Below you'll find density, formation energy and volume per atom for 18 crystals of three elements. These are calculated values. I used CP2K with PBE.

| crystal | density (g/cm³) | formation energy (eV/atom) | volume per atom (Å³) |
|---|---|---|---|
| AlFe2W (I4/mmm) | 10.54 | -0.187 | 12.7 |
| CaGa2Si2 (I4/mmm) | 3.87 | -0.137 | 20.2 |
| ScFeO3 (R32) | 4.39 | -2.353 | 11.3 |
| HfSnS4 (Pc) | 5.64 | -0.839 | 20.9 |
| Al2InBi3 (P3m1) | 6.19 | 0.037 | 35.6 |
| HfTiB2 (Pmc2_1) | 8.69 | -0.831 | 11.9 |
| MoSi2C3 (Imm2) | 4.60 | 0.243 | 11.3 |
| Co3NiSi4 (P2_1) | 6.58 | -0.486 | 11.0 |
| TiAl2Ni3 (P-3m1) | 6.10 | -0.629 | 12.6 |
| Ga3InN4 (P4/mmm) | 7.27 | 0.131 | 10.9 |
| ScGa5Co (P4/mmm) | 6.57 | -0.439 | 16.3 |
| SnPbTe2 (R-3m) | 7.00 | -0.358 | 34.5 |
| ScIn3O6 (R3) | 6.17 | -1.998 | 13.1 |
| Ni2NCl (P4_2) | 4.74 | 0.072 | 14.6 |
| PbTiO3 (P4mm) | 7.15 | -2.319 | 14.1 |
| NbMo3N4 (P-3m1) | 8.73 | -0.588 | 10.4 |
| ZrHfSe4 (Pmmn) | 6.71 | -1.065 | 24.2 |
| ScAuGe (P6_3mc) | 9.17 | -0.754 | 19.0 |

There is no clear trend between density and volume per atom in these crystals. Mean atomic mass divided by volume per atom gives the density. In u and Å³, the factor 1.6605 converts it to g/cm³. A similar density doesn't mean a similar volume per atom. Al2InBi3 has 6.19 g/cm³ and ScIn3O6 has 6.17 g/cm³, yet their volumes per atom are 35.6 Å³ and 13.1 Å³. NbMo3N4 has the smallest volume per atom here, 10.4 Å³. At the other end is Al2InBi3, with 35.6 Å³.